**Table of ionisation energy and minimum direct gap: films with (111) faces**

The table below gives the ionisation energy and minimum direct gap of 7 films with (111) faces. All values were calculated with WC in Quantum ESPRESSO.

| crystal | film | ionisation energy (eV) | minimum direct gap (eV) |
|---|---|---|---|
| Si3F(111) | 9 Å, H-capped, F at the surface | 6.568 | 1.267 |
| Si3Br(111) | 9 Å, H-capped, Br at the surface | 5.281 | 1.408 |
| Si3Cl(111) | 9 Å, H-capped, Cl at the surface | 5.653 | 1.443 |
| Si3H(111) | 9 Å, H-capped, H at the surface | 4.795 | 1.734 |
| SrH2(111) | 10 Å, H at the surface | 3.955 | 2.809 |
| Sr3H4Br2(111) | 10 Å, Br at the surface | 6.476 | 3.142 |
| Sr3H4Cl2(111) | 10 Å, Cl at the surface | 6.227 | 3.210 |

For this set of crystals, the minimum direct gap and the ionisation energy appear to vary independently of each other.